For this part of the work we calculated the shear modulus, density and Debye temperature of 14 crystals that contain oxygen, using SevenNet-l3i5 as implemented in SevenNet 0.13.0, and the results are collected in the table below.

<table>
<tr><th>crystal</th><th>structure</th><th>shear modulus (GPa)</th><th>density (g/cm³)</th><th>elastic Debye temperature (K)</th></tr>
<tr><td>ScTiGa2O6</td><td>R3</td><td>60.25</td><td>5.1</td><td>522.41</td></tr>
<tr><td>Ba2HfGeO6</td><td>P4/mmm</td><td>100.38</td><td>7.5</td><td>503.35</td></tr>
<tr><td>Hf4Si2GeSnO16</td><td>P-4m2</td><td>73.77</td><td>7.1</td><td>471.87</td></tr>
<tr><td>KLaZr2O6</td><td>Pmm2</td><td>58.89</td><td>5.1</td><td>459.48</td></tr>
<tr><td>ZrGeO3</td><td>cubic perovskite</td><td>54.21</td><td>4.9</td><td>456.80</td></tr>
<tr><td>Zn3CuO4</td><td>Pm-3m</td><td>54.47</td><td>6.7</td><td>442.73</td></tr>
<tr><td>HfMnO3</td><td>R3c</td><td>69.55</td><td>7.6</td><td>437.15</td></tr>
<tr><td>La2LuScO6</td><td>R3</td><td>51.51</td><td>6.0</td><td>382.30</td></tr>
<tr><td>InIrO4</td><td>I4_1md</td><td>54.26</td><td>8.4</td><td>370.22</td></tr>
<tr><td>Zr3HfO8</td><td>C222</td><td>39.17</td><td>5.5</td><td>368.28</td></tr>
<tr><td>BaYO3</td><td>Imma</td><td>34.35</td><td>5.2</td><td>330.28</td></tr>
<tr><td>Sc6In2O</td><td>Fm-3m</td><td>33.69</td><td>4.7</td><td>326.72</td></tr>
<tr><td>YCd4PO4</td><td>P4/mmm</td><td>29.88</td><td>6.2</td><td>286.13</td></tr>
<tr><td>ZnHgO2</td><td>P3m1</td><td>22.28</td><td>8.1</td><td>224.93</td></tr>
</table>

The shear modulus ranges from 22.28 GPa for ZnHgO2 up to 100.38 GPa for Ba2HfGeO6. The table suggests that a higher Debye temperature goes, more often than not, with a higher shear modulus.

Against this trend, ScTiGa2O6 combines a higher Debye temperature than Hf4Si2GeSnO16 (522.41 K versus 471.87 K) with a shear modulus that is lower (60.25 GPa versus 73.77 GPa). KLaZr2O6 and HfMnO3 form a further exception: KLaZr2O6 has the higher Debye temperature of the two (459.48 K against 437.15 K), yet its shear modulus of 58.89 GPa is lower than the 69.55 GPa of HfMnO3. The 3 crystals that contain germanium have a mean shear modulus of 76.12 GPa, against 46.21 GPa for the remaining ones.